Crystals of the NiAs type and their lattice parameter c, density, formation energy and volume per atom

The following table contains calculated lattice parameter c, density, formation energy and volume per atom for 9 crystals of the NiAs type. All calculations used PBE+D3(BJ) and were run in CP2K 2026.2.

| crystal | c (Å) | density (g/cm³) | formation energy (eV/atom) | volume per atom (Å³) |
|---|---|---|---|---|
| AlN | 4.8402 | 4.062 | −1.28 | 8.38 |
| CuSn | 5.0399 | 7.967 | 0.01 | 18.99 |
| AuSn | 5.5868 | 11.329 | −0.14 | 23.13 |
| ZnS | 5.8517 | 4.975 | −0.63 | 16.26 |
| ZnSe | 6.1221 | 6.354 | −0.42 | 18.86 |
| CdSe | 6.6421 | 6.883 | −0.47 | 23.09 |
| InTe | 7.6239 | 6.700 | −0.39 | 30.04 |
| BiSb | 7.8371 | 8.527 | 0.08 | 32.20 |
| CaSi | 8.9560 | 2.353 | −0.07 | 24.05 |

The values of lattice parameter c span the interval between 4.8402 Å, for AlN, and 8.9560 Å, for CaSi. In most cases, a crystal whose volume per atom is larger also has a lattice parameter c that is larger. A comparison of CuSn and ZnS runs against this tendency. CuSn has the larger volume per atom of the two (18.99 Å³ against 16.26 Å³), while its lattice parameter c (5.0399 Å) is smaller than that of ZnS (5.8517 Å). The same departure from the trend is seen for AuSn and ZnSe: the volume per atom is larger for AuSn (23.13 Å³) than for ZnSe (18.86 Å³), but the lattice parameter c of AuSn (5.5868 Å) is smaller than that of ZnSe (6.1221 Å).